## Computed maximum shift of a host atom, defect formation energy and outward shift of the neighbours for point defects in crystals that contain tellurium

The table below gives the maximum shift of a host atom, defect formation energy and outward shift of the neighbours for 13 point defects in crystals that contain tellurium, all of them calculated with PBEsol in VASP.

| crystal | crystal structure | defect | max. shift of a host atom (Å) | defect formation energy (eV) | mean outward shift of neighbours (Å) |
|---|---|---|---|---|---|
| SnPbTe2 | R-3m | Pb-on-Te antisite, cell of 28 atoms | 0.08 | 1.74 | 0.0 |
| CdPbTe2 | R-3m | Cd vacancy, cell of 27 atoms | 0.08 | 1.28 | 0.0 |
| Tl8Te3SeS4 | Cmm2 | Se-on-Te antisite (site 2 of 2), cell of 32 atoms | 0.09 | -0.21 | -0.1 |
| ReTeS | F-43m | S-on-Te antisite, cell of 24 atoms | 0.09 | -0.02 | -0.1 |
| Zn5HgTe6 | P3m1 | Zn-on-Te antisite (site 3 of 6), cell of 36 atoms | 0.11 | 3.34 | -0.1 |
| Sn4Te3S5 | Cm | Te-on-Sn antisite (site 1 of 3), cell of 24 atoms | 0.11 | 0.88 | 0.0 |
| LaSbTe | P4/nmm | Te vacancy, cell of 23 atoms | 0.14 | 2.63 | 0.1 |
| TaReTe2S2 | Imm2 | S vacancy (next to 2 Re and 1 Ta), cell of 23 atoms | 0.14 | 3.83 | 0.0 |
| Zn3HgTe2Se2 | Pmm2 | Zn-on-Hg antisite, cell of 32 atoms | 0.17 | -0.73 | -0.2 |
| PtBiTe | P2_13 | Te-on-Pt antisite, cell of 24 atoms | 0.27 | 2.16 | 0.2 |
| NaSbTe2 | R-3m | Te vacancy, cell of 27 atoms | 0.31 | 1.80 | -0.1 |
| BiSb3Te3Se3 | – | Se-on-Sb antisite (next to 1 Se and 5 Te), sheet, cell of 20 atoms | 0.40 | 1.16 | 0.1 |
| Ge6Te3SeS2 | P1 | Ge vacancy (site 5 of 6), cell of 23 atoms | 0.46 | 0.64 | 0.0 |

Averaged over the 4 crystals that contain selenium, the maximum shift of a host atom is 0.28 Å. For the other crystals the mean is 0.15 Å. In this table I find no clear relation between the maximum shift of a host atom and the outward shift of the neighbours. All defects are neutral, and their energies refer to atoms exchanged with the pure elements.